### Calculated elastic constant C33, mean nearest-neighbour distance and Young's modulus of crystals of space group I-4 that contain oxygen

The table lists the elastic constant C33, mean nearest-neighbour distance and Young's modulus of 8 crystals of space group I-4 that contain oxygen, which we calculate with SevenNet-l3i5 in SevenNet 0.13.0.

| crystal | C33 (GPa) | mean nearest-neighbour distance (Å) | Young's modulus (GPa) |
|---|---|---|---|
| Hf2SiGeO8 | 318.46 | 1.80 | 238 |
| YNbGe2O8 | 238.51 | 1.86 | 174 |
| HfGe2SnO8 | 238.17 | 1.85 | 173 |
| Mg4ScNbO8 | 110.62 | 1.92 | 78 |
| SrCaWMoO8 | 96.31 | 1.94 | 72 |
| GeCO4 | 95.73 | 1.47 | 91 |
| SrCaMo2O8 | 95.53 | 1.93 | 74 |
| Sc2CdO4 | 93.28 | 2.03 | 50 |

The Young's modulus tends to fall as the mean nearest-neighbour distance rises: where the mean nearest-neighbour distance is larger, the Young's modulus is mostly lower. YNbGe2O8 and GeCO4 go against this tendency. The mean nearest-neighbour distance of YNbGe2O8 is larger (1.86 Å against 1.47 Å), yet its Young's modulus is higher (174 GPa against 91 GPa).